# Calculated values of minimum direct gap and lattice parameter c for crystals of space group I-42d

The table below lists the minimum direct gap and lattice parameter c of 9 crystals of space group I-42d, as they were calculated with r2SCAN+D4 in the unnamed code. The mean atomic mass listed in the table followed from the formula alone, not from the calculations.

```json
[
  {"crystal": "LiAlSe2", "minimum direct gap (eV)": 3.5, "c (Å)": 10.7373, "mean atomic mass (u)": 48},
  {"crystal": "LiGaSe2", "minimum direct gap (eV)": 2.8, "c (Å)": 10.7968, "mean atomic mass (u)": 59},
  {"crystal": "LiInSe2", "minimum direct gap (eV)": 2.1, "c (Å)": 11.7020, "mean atomic mass (u)": 70},
  {"crystal": "Zn2SeS", "minimum direct gap (eV)": 2.3, "c (Å)": 11.0026, "mean atomic mass (u)": 60},
  {"crystal": "Ga2SiS", "minimum direct gap (eV)": 1.9, "c (Å)": 11.1888, "mean atomic mass (u)": 50},
  {"crystal": "GaCuSe2", "minimum direct gap (eV)": 0.6, "c (Å)": 11.0510, "mean atomic mass (u)": 73},
  {"crystal": "Mg2SeS", "minimum direct gap (eV)": 3.7, "c (Å)": 11.5493, "mean atomic mass (u)": 40},
  {"crystal": "In2AsP", "minimum direct gap (eV)": 0.6, "c (Å)": 11.9651, "mean atomic mass (u)": 84},
  {"crystal": "AlAgSe2", "minimum direct gap (eV)": 1.8, "c (Å)": 10.8737, "mean atomic mass (u)": 73}
]
```

- As a tendency, the mean atomic mass decreased across the table as the minimum direct gap increased.
- An exception was found in Zn2SeS and Ga2SiS. Although the minimum direct gap was larger for Zn2SeS (2.3 eV) than for Ga2SiS (1.9 eV), the mean atomic mass of Zn2SeS was higher: 60 u against 50 u.
- For the 3 crystals that contain lithium, the mean minimum direct gap was 2.8 eV. For the rest of the table it was 1.8 eV.